Here we collect surface energy, band gap, ionisation energy and electron affinity of 8 films that contain cadmium, each value calculated with r2SCAN using the unnamed plane-wave code.

```
crystal,crystal structure,film,surface energy (J/m²),band gap (eV),ionisation energy (eV),electron affinity (eV)
CdHgTeSe(11-20),P3m1,6.8 Å,0.2,1.57,5.719,4.146
Be3CdSeS3(11-20),R3m,3.6 Å,0.2,3.64,6.712,3.068
Cd4HgTe4Se(100),Imm2,4.5 Å,0.2,2.14,5.617,3.476
MgCd4Te4S(010),Cm,9.1 Å,0.3,2.09,5.793,3.700
CsCd4P3(11-20),R-3m,8.7 Å,0.4,0.87,4.151,3.280
Cd4TeS3(11-20),R-3m,7.8 Å,0.5,0.62,5.248,4.623
BaCdPF(100),P4/nmm,6.6 Å,0.8,1.06,3.766,2.710
CdGeN2(010),Pna2_1,13.7 Å,1.6,1.32,5.906,4.591
```

We see a general tendency for a larger band gap to go with a lower surface energy. Not every pair follows the pattern. For CdGeN2(010) and CsCd4P3(11-20), the band gaps are 1.32 eV and 0.87 eV, so CdGeN2(010) has the larger band gap, yet the surface energies are 1.6 J/m² and 0.4 J/m², and the surface energy of CdGeN2(010) is the higher one. We split the table: 3 crystals contain selenium and average 2.45 eV for the band gap, the remaining ones 1.19 eV. The band gap spans from 0.62 eV for Cd4TeS3(11-20) to 3.64 eV for Be3CdSeS3(11-20).